## The density, formation energy and volume per atom of crystals that contain strontium

In the table that follows, 13 crystals that contain strontium are listed together with their density, formation energy and volume per atom, as calculated with SevenNet-0 in SevenNet 0.13.0.

```
crystal	density (g/cm³)	formation energy (eV/atom)	volume per atom (Å³)
SrRuO3 (Cmcm)	6.283	-1.77	12.512
SrNb2PbO6 (I-42m)	6.994	-2.38	13.691
Sr2SO (P4/mmm)	4.023	-2.24	23.044
SrRu2PbO6 (P4mm)	7.681	-1.36	12.820
Sr2ZrSnO6 (Fm-3m)	5.577	-2.75	14.328
BaSr3Mg2P3Cl3 (Cm)	2.950	-1.42	30.395
KSrGeO3F (P-6m2)	3.156	-2.22	20.019
Sr2ZrHfO6 (P4/mmm)	6.195	-3.31	14.499
Sr2TiNbO6 (Fm-3m)	5.274	-2.99	12.972
SrCaTa2O6 (I-42m)	7.457	-2.85	13.041
Sr2NbInO6 (P4/mmm)	5.578	-2.52	14.258
Sr2NbRuO6 (P4/mcc)	5.921	-2.38	13.047
BaSrZrNbO6 (P4mm)	5.752	-3.00	14.582
```

At one end of the range lies BaSr3Mg2P3Cl3, with a volume per atom of 30.395 Å³, and at the other end lies SrRuO3, with a volume per atom of 12.512 Å³. The density tends to be lower where the volume per atom is larger. An exception is provided by Sr2ZrHfO6 and Sr2TiNbO6. The volume per atom is larger for Sr2ZrHfO6, at 14.499 Å³ compared with 12.972 Å³, yet the density of Sr2ZrHfO6 is higher, at 6.195 g/cm³ compared with 5.274 g/cm³. The atoms of Sr2ZrHfO6 are heavier on average than those of Sr2TiNbO6, with a mean atomic mass of 54.09 u compared with 41.20 u. This is sufficient to make Sr2ZrHfO6 the denser of the two, even though its volume per atom is the larger. The comparison of Sr2TiNbO6 with SrCaTa2O6 is instructive. With a volume per atom of 12.972 Å³ and 13.041 Å³, respectively, the two are almost alike in this respect, but their densities of 5.274 g/cm³ and 7.457 g/cm³ are clearly distinct.

It should be kept in mind that these calculations say nothing about whether all of the crystals can be made. Some of them exist only on paper.